### Computed maximum gap near the Fermi level and maximum shift of a host atom across point defects in crystals that contain hafnium

In the following table, 9 point defects in crystals that contain hafnium are compared by their maximum gap near the Fermi level and maximum shift of a host atom, each value calculated with PBE in VASP 6.6.1.

| crystal | crystal structure | defect | max. gap near the Fermi level (eV) | max. shift of a host atom (Å) |
|---|---|---|---|---|
| ZrHf3O8 | Amm2 | Zr interstitial, cell of 25 atoms | 2.2 | 0.20 |
| Hf2TiVO8 | Pm | O vacancy (site 6 of 8), cell of 23 atoms | 2.1 | 0.36 |
| HfSi2SnO8 | Cmm2 | H interstitial, cell of 25 atoms | 2.3 | 0.26 |
| ZrHf2TiO8 | Cmm2 | O vacancy (site 2 of 4), cell of 23 atoms | 2.6 | 0.13 |
| HfGeSn2O8 | Cmm2 | H interstitial, cell of 25 atoms | 1.7 | 0.32 |
| ZrHfTi2O8 | I-4m2 | Zr-on-Ti antisite (site 2 of 2), cell of 36 atoms | 3.6 | 0.13 |
| HfO2 | I4_1/amd | Hf interstitial, cell of 31 atoms | 3.3 | 0.32 |
| HfTiS4 | Pc | S vacancy (site 1 of 4), cell of 23 atoms | 0.6 | 0.64 |
| Zr2HfTiO8 | Cmm2 | O vacancy (site 4 of 4), cell of 23 atoms | 2.2 | 0.19 |

Of all the entries, the Zr-on-Ti antisite in ZrHfTi2O8 reaches the largest maximum gap near the Fermi level and the S vacancy in HfTiS4 the smallest maximum gap near the Fermi level, at 3.6 eV and 0.6 eV respectively. In most cases, a crystal with a larger maximum gap near the Fermi level has a smaller maximum shift of a host atom. For the Hf interstitial in HfO2 and the O vacancy in Zr2HfTiO8 the tendency does not hold. With 3.3 eV, the maximum gap near the Fermi level of the Hf interstitial in HfO2 is larger than the 2.2 eV of the O vacancy in Zr2HfTiO8, yet its maximum shift of a host atom, 0.32 Å, is larger than 0.19 Å.